Tungsten vacancies and their calculated defect formation energy, maximum shift of a host atom and outward shift of the neighbours

For 9 tungsten vacancies, the defect formation energy, maximum shift of a host atom and outward shift of the neighbours were calculated with PBE+D3(BJ), using VASP 6.6.1. The results are given in the table below.

\begin{tabular}{lrrrrr}
\hline
crystal & crystal structure & defect & defect formation energy (eV) & max. shift of a host atom (Å) & mean outward shift of neighbours (Å) \\
\hline
WMoO4 & P-6m2 & W vacancy, cell of 23 atoms & 5.11 & 0.12 & 0.1 \\
WMoTe2S2 & P-6m2 & W vacancy, −0.75\% biaxial strain in the (0001) plane, cell of 23 atoms & 5.61 & 0.10 & 0.0 \\
TaWTeSe3 & P3m1 & W vacancy, cell of 23 atoms & 4.49 & 0.10 & 0.0 \\
W2SeS3 & P3m1 & W vacancy (next to 6 S), cell of 23 atoms & 6.38 & 0.08 & 0.0 \\
TaWSeS3 & P3m1 & W vacancy, cell of 23 atoms & 5.24 & 0.13 & 0.0 \\
VWS4 & P-6m2 & W vacancy, cell of 23 atoms & 6.44 & 0.07 & 0.0 \\
NbW2MoS8 & P3m1 & W vacancy (site 1 of 2), cell of 35 atoms & 6.02 & 0.31 & 0.0 \\
WMoTe4 & P2\_1/m & W vacancy, cell of 23 atoms & 1.78 & 0.44 & 0.0 \\
W4TeSe7 & Cm & W vacancy (site 4 of 4), cell of 23 atoms & 3.75 & 0.40 & -0.1 \\
\hline
\end{tabular}

Crystals with a larger maximum shift of a host atom tend to have a lower defect formation energy. One exception concerns the W vacancy in NbW2MoS8 and the W vacancy in TaWTeSe3. The maximum shift of a host atom is larger for the W vacancy in NbW2MoS8 (0.31 Å) than for the W vacancy in TaWTeSe3 (0.10 Å), while the defect formation energy of the W vacancy in NbW2MoS8, at 6.02 eV, is higher than that of the W vacancy in TaWTeSe3, at 4.49 eV. For the 5 crystals that contain sulfur, the maximum shift of a host atom averages 0.14 Å. The other crystals average 0.27 Å. The maximum shift of a host atom ranges from 0.07 Å for the W vacancy in VWS4 to 0.44 Å for the W vacancy in WMoTe4. The defects are neutral, and their energies refer to atoms exchanged with the pure elements.